**Comparing work function, band gap and surface energy across films that contain yttrium**

We use VASP with PBEsol to calculate the work function, band gap and surface energy of 10 films that contain yttrium. The table shows the results.

| crystal | crystal structure | film | work function (eV) | band gap (eV) | surface energy (J/m²) |
|---|---|---|---|---|---|
| YRh2Si2(100) | I4/mmm | 4.0 Å | 4.4 | 0.0 | 2.13 |
| YAlGe(010) | Cmcm | 20.6 Å | 2.6 | 0.0 | 1.42 |
| YSc2In3N6(100) | C2/m | 14.7 Å | 4.3 | 0.0 | 2.19 |
| YScIn2N4(010) | C2/m | 8.3 Å | 3.9 | 0.0 | 2.14 |
| YMgRu(010) | Cmcm | 9.1 Å | 3.4 | 0.0 | 1.51 |
| YRu2Si2(100) | I4/mmm | 4.1 Å | 4.4 | 0.0 | 2.43 |
| Y2AlRe2Sb(010) | Amm2 | 6.3 Å | 3.9 | 0.0 | 1.87 |
| YB12(001) | Fm-3m | 11.2 Å | 5.4 | 0.0 | 3.89 |
| YMnAl(100) | P4/nmm | 8.4 Å | 3.7 | 0.0 | 1.47 |
| YMg2(10-10) | P6_3/mmc | 10.4 Å | 3.4 | 0.0 | 0.96 |

Crystals with a higher surface energy tend to have a larger work function as well. YSc2In3N6(100) does not follow this trend. Its surface energy is higher than that of YRh2Si2(100) (2.19 J/m² against 2.13 J/m²), but its work function is smaller (4.3 eV against 4.4 eV). The highest surface energy we find is that of YB12(001), 3.89 J/m², and the lowest surface energy is that of YMg2(10-10), 0.96 J/m².